For 13 films with (10-10) faces, the density of states near the Fermi level and work function were calculated with PBE, using VASP, and are listed in the table. Structural relaxation was done beforehand, with PBEsol.

```
crystal	crystal structure	film	DOS within 0.2 eV of the Fermi level (states/eV per atom)	work function (eV)
Mo3AsC2(10-10)	–	8 Å, As at the surface	0.727	4.889
ScTe(10-10)	NiAs type	3.5 Å	1.017	3.707
Li5Mg(10-10)	P-62m	18.3 Å	0.499	2.924
CoNiSi4(10-10)	R-3m	6.5 Å	0.515	4.837
Al3Cu(10-10)	P-3m1	9.6 Å	0.319	4.018
ZrTi2N3(10-10)	P-3m1	10.6 Å	0.491	3.958
Fe3Se2S(10-10)	–	10 Å, S at the surface	1.130	5.132
Hf2S(10-10)	P6_3/mmc	11.6 Å	0.708	3.903
CdNiSn2(10-10)	–	7 Å, Sn at the surface	0.578	4.118
Hf(10-10)	hcp	8.2 Å	1.280	3.859
Al2Ru(10-10)	CdI2 type	9.9 Å	0.613	4.282
HfN(10-10)	NiAs type	10.8 Å	0.378	3.793
Ta3WC2(10-10)	–	11 Å, W at the surface	0.573	4.023
```

In this table, the work function and the density of states near the Fermi level show no clear relation to each other. Compare Hf(10-10) (work function 3.859 eV, density of states near the Fermi level 1.280 states/eV per atom) with HfN(10-10) (work function 3.793 eV, density of states near the Fermi level 0.378 states/eV per atom): the first property is nearly equal, the second is not.